Outward shift of the neighbours, density of states near the Fermi level and maximum shift of a host atom of point defects in crystals that contain lanthanum

Using VASP and PBEsol, the outward shift of the neighbours, density of states near the Fermi level and maximum shift of a host atom were calculated for 14 point defects in crystals that contain lanthanum. The results are tabulated below.

| crystal | crystal structure | defect | mean outward shift of neighbours (Å) | DOS within 0.4 eV of the Fermi level (states/eV per atom) | max. shift of a host atom (Å) |
|---|---|---|---|---|---|
| LaCo2C2 | I4/mmm | La vacancy, cell of 24 atoms | -0.1 | 0.38 | 0.379 |
| LaYPt4Si4 | Cmmm | Si-on-Pt antisite (site 1 of 2), cell of 30 atoms | 0.0 | 0.38 | 0.062 |
| LaCu2 | P6/mmm | La vacancy, cell of 35 atoms | 0.0 | 0.65 | 0.061 |
| LaScIr4 | F-43m | Ir-on-Sc antisite, cell of 24 atoms | 0.0 | 0.86 | 0.214 |
| LaNi2B2C | I4/mmm | B vacancy, cell of 29 atoms | 0.0 | 0.35 | 0.054 |
| LaYTe6 | – | Te vacancy (next to 4 Te and 2 Y), sheet, cell of 31 atoms | 0.0 | 0.25 | 0.110 |
| La2TiMoN4 | P-6m2 | Ti-on-Mo antisite, cell of 32 atoms | 0.0 | 0.24 | 0.042 |
| La4Sb3 | I-43d | Sb vacancy, cell of 27 atoms | 0.0 | 1.00 | 0.090 |
| La2MgNi2 | P4/mbm | Ni vacancy, cell of 29 atoms | 0.0 | 0.76 | 0.092 |
| LaMgNi4 | F-43m | Mg-on-Ni antisite, cell of 24 atoms | 0.1 | 0.75 | 0.083 |
| LaSb | rock salt | Sb vacancy, cell of 31 atoms | 0.1 | 0.33 | 0.069 |
| LaAl4Co | Pmma | Al-on-Co antisite, cell of 24 atoms | 0.1 | 0.45 | 0.202 |
| LaOs4As12 | Im-3 | As vacancy, cell of 33 atoms | 0.1 | 0.22 | 0.214 |
| LaH2 | fluorite | La vacancy, cell of 47 atoms | 0.3 | 0.29 | 0.298 |

The maximum shifts of a host atom and outward shifts of the neighbours listed here do not follow each other in any evident way. Among the crystals listed, the La vacancy in LaCo2C2 has the largest maximum shift of a host atom, at 0.379 Å, while the Ti-on-Mo antisite in La2TiMoN4 has the smallest, at 0.042 Å.